Crystals that contain copper and their calculated shear modulus and volume per atom

The table lists the shear modulus and volume per atom of 19 crystals that contain copper. All values were calculated with MACE-MPA-0 in MACE. Whether every crystal listed here can be synthesised is not settled by such calculations. Some are known only from theory.

| crystal | shear modulus (GPa) | volume per atom (Å³) |
|---|---|---|
| AlGa2InCu2O8 (Pm) | 41.2 | 11.248 |
| Cu5Pt (Cmmm) | 53.3 | 12.695 |
| Al4CuAu (Cccm) | 30.7 | 16.304 |
| Al2InCu3O6 (C2/m) | 57.3 | 11.549 |
| ScCu2PS2 (I4/mmm) | 18.5 | 18.354 |
| CoCuSn (P6_3/mmc) | 36.9 | 14.459 |
| TaAl5CuW (P4/mmm) | 73.5 | 14.758 |
| Cu2Ir (I4/mmm) | 52.3 | 12.950 |
| Ta2Al3Cu (R-3m) | 101.8 | 15.008 |
| InCu2Au2Bi (I4mm) | 18.8 | 19.709 |
| In2Co3Cu3Ag3Pd (P3m1) | 28.1 | 16.714 |
| ScCuTe2 (P3m1) | 22.2 | 26.285 |
| Ga2CuO4 (spinel) | 49.9 | 10.717 |
| CdCu2SnSe2S2 (Fmm2) | 18.9 | 23.463 |
| Cu2Pt3 (P-3m1) | 19.7 | 15.364 |
| Co3Cu (C2/m) | 88.2 | 11.201 |
| Al7Co4Cu3 (P3m1) | 51.5 | 13.013 |
| Sr4CoCuN4 (C2/m) | 29.4 | 18.199 |
| CoCuRu (I4mm) | 85.8 | 12.260 |

The data show a tendency for the shear modulus and the volume per atom to move in opposite directions. A crystal with a higher shear modulus mostly has a smaller volume per atom. A counterexample is found in Ta2Al3Cu and AlGa2InCu2O8. With 101.8 GPa against 41.2 GPa, Ta2Al3Cu has the higher shear modulus. With 15.008 Å³ against 11.248 Å³, its volume per atom is still larger than that of AlGa2InCu2O8.